Each row of the table is one of 8 point defects in crystals that contain oxygen. The columns give the change in volume per atom and distance to the site's neighbours. These are results of PBEsol calculations in VASP 6.6.1.

| crystal | crystal structure | defect | change in volume (%) | mean distance to neighbours (Å) |
|---|---|---|---|---|
| ScInSi2O7 | C2 | 7.14% N | 0.90 | 1.6790 |
| ZnCdO2 | P-4m2 | Al-doped, cell of 32 atoms | −2.50 | 1.8071 |
| Zn2In2CdO6 | R3m | 25% Ga | −0.30 | 1.9634 |
| IrO2 | P4_2/mnm | Sn-doped, cell of 24 atoms | 1.95 | 2.0419 |
| HfO2 | P4_2/nmc | 6.25% F, −3% biaxial strain in the (001) plane | −0.04 | 2.0915 |
| MgZnO2 | P3m1 | In-doped, cell of 36 atoms | 2.49 | 2.1039 |
| GaHO2 | Pnma | 25% Pb | 12.42 | 2.3167 |
| BaLi2MgAsPO8 | P3 | 25% Hg | 5.31 | 2.5459 |

- No crystal in the table has a distance to the site's neighbours above that of BaLi2MgAsPO8 with 25% Hg, which is 2.5459 Å. No crystal has one below that of ScInSi2O7 with 7.14% N, which is 1.6790 Å.
- The change in volume per atom and the distance to the site's neighbours tend to rise together. There may be exceptions.
- Not every pair follows the trend. For ScInSi2O7 with 7.14% N, the change in volume per atom is 0.90 % and the distance to the site's neighbours is 1.6790 Å. For Zn2In2CdO6 with 25% Ga, they are −0.30 % and 1.9634 Å. So ScInSi2O7 with 7.14% N has the larger change in volume per atom but the smaller distance to the site's neighbours.